# Calculated band gap, electron affinity and ionisation energy for films that contain silicon

The table lists band gap, electron affinity and ionisation energy for 11 films that contain silicon. All values were calculated at the LDA level with CP2K. All structures had been relaxed beforehand using r2SCAN.

```
crystal         crystal structure              film  band gap (eV)  electron affinity (eV)  ionisation energy (eV)
ZrSiC2(10-10)              P6_3mc             8.5 Å          0.212                     3.2                    3.44
Si3Sn(100)                   P2/m  22.8 Å, H-capped          0.309                     4.0                    4.36
Si3GeSn2(100)                Imm2   8.2 Å, H-capped          0.677                     3.7                    4.40
CdSiSbN(11-20)               P3m1             5.9 Å          0.847                     4.3                    5.12
SiGe(001)                    C2/c   7.2 Å, H-capped          0.981                     3.5                    4.46
Si5C(100)                   I-4m2   3.6 Å, H-capped          0.985                     3.4                    4.38
TiSi3C4(11-20)               P3m1             6.3 Å          1.016                     4.0                    4.99
SiGe2(100)                   Imma   5.9 Å, H-capped          1.557                     2.9                    4.44
SiSn(11-20)              wurtzite   4.2 Å, H-capped          2.725                     2.8                    5.48
SiC(10-10)                 P6_3mc   8.0 Å, H-capped          2.793                     2.2                    4.98
Cs2SiF6(110)                Fm-3m            12.5 Å          6.452                     1.5                    8.00
```

The largest value of band gap belongs to Cs2SiF6(110) (6.452 eV), the smallest to ZrSiC2(10-10) (0.212 eV). A larger band gap mostly goes with a higher ionisation energy. SiGe2(100) and CdSiSbN(11-20) do not follow this tendency. The band gap of SiGe2(100) is larger (1.557 eV vs. 0.847 eV), yet its ionisation energy is lower than that of CdSiSbN(11-20) (4.44 eV vs. 5.12 eV).